Calculated values of the distance to the site's neighbours and change in volume per atom are reported for 6 point defects in crystals that contain tungsten. All calculations were performed with the unnamed plane-wave code at the PBE+D3(BJ) level.

| crystal | crystal structure | defect | mean distance to neighbours (Å) | change in volume (%) |
|---|---|---|---|---|
| WS2 | R3m | 7.14% Sb | 2.730 | 1.714 |
| W3Se2S4 | Cm | 5% Cl | 2.480 | -0.015 |
| WMoSe2S2 | Pm | Ta-doped, cell of 24 atoms | 2.496 | 0.409 |
| WMoTe4 | P2_1/m | 12.5% P | 2.481 | -3.174 |
| WSe2 | P6_3/mmc | 12.5% V, −0.5% biaxial strain in the (0001) plane | 2.479 | -0.915 |
| VWSeS3 | P3m1 | 25% Cl | 2.418 | -0.947 |

Crystals with a larger distance to the site's neighbours tend to show a larger change in volume per atom as well. One counterexample is found in WMoTe4 with 12.5% P, whose distance to the site's neighbours is larger than that of WSe2 with 12.5% V (2.481 Å against 2.479 Å) while its change in volume per atom is smaller (-3.174 % against -0.915 %). Although the distances to the site's neighbours of WMoTe4 with 12.5% P and WSe2 with 12.5% V are almost equal, at 2.481 Å and 2.479 Å, their changes in volume per atom differ markedly, at -3.174 % and -0.915 %. Among the crystals listed, WS2 with 7.14% Sb exhibits the largest change in volume per atom, at 1.714 %, while WMoTe4 with 12.5% P exhibits the smallest, at -3.174 %.